## On the band gap, effective hole mass and effective electron mass of crystals of space group R3m

This section records the band gap, effective hole mass and effective electron mass calculated for 11 crystals of space group R3m. All values came from PBEsol calculations carried out in Quantum ESPRESSO.

| crystal | band gap (eV) | hole mass (mₑ) | electron mass (mₑ) |
|---|---|---|---|
| NaPCO | 2.62 | 1.3 | 1.5 |
| Mg2Zn2CdS5 | 1.69 | 0.6 | 0.2 |
| MgZn3CdS5 | 1.60 | 0.5 | 0.2 |
| Zn3Be2TeS4 | 1.38 | 0.4 | 0.2 |
| ZrSi3C4 | 1.06 | 0.7 | 0.6 |
| Sr3VMnO8 | 1.04 | 3.3 | 1.8 |
| Zr2CoAuSn2 | 0.85 | 0.5 | 1.2 |
| AlGa6As5P2 | 0.75 | 0.1 | 0.1 |
| Ga4In3P7 | 0.72 | 0.2 | 0.1 |
| Si4Ge | 0.42 | 0.2 | 0.3 |
| Si3Ge2 | 0.32 | 0.1 | 0.3 |

The table showed a tendency for the band gap to be larger in crystals where the effective hole mass was larger. This tendency did not hold for Sr3VMnO8 and Mg2Zn2CdS5. Although Sr3VMnO8 had the larger effective hole mass (3.3 mₑ against 0.6 mₑ), its band gap of 1.04 eV was smaller than the 1.69 eV of Mg2Zn2CdS5. Another such case was found for ZrSi3C4 and MgZn3CdS5. Of the two, ZrSi3C4 had the larger effective hole mass, at 0.7 mₑ compared with 0.5 mₑ for MgZn3CdS5, but its band gap was smaller, at 1.06 eV against 1.60 eV. The band gap ranged from 0.32 eV for Si3Ge2 to 2.62 eV for NaPCO.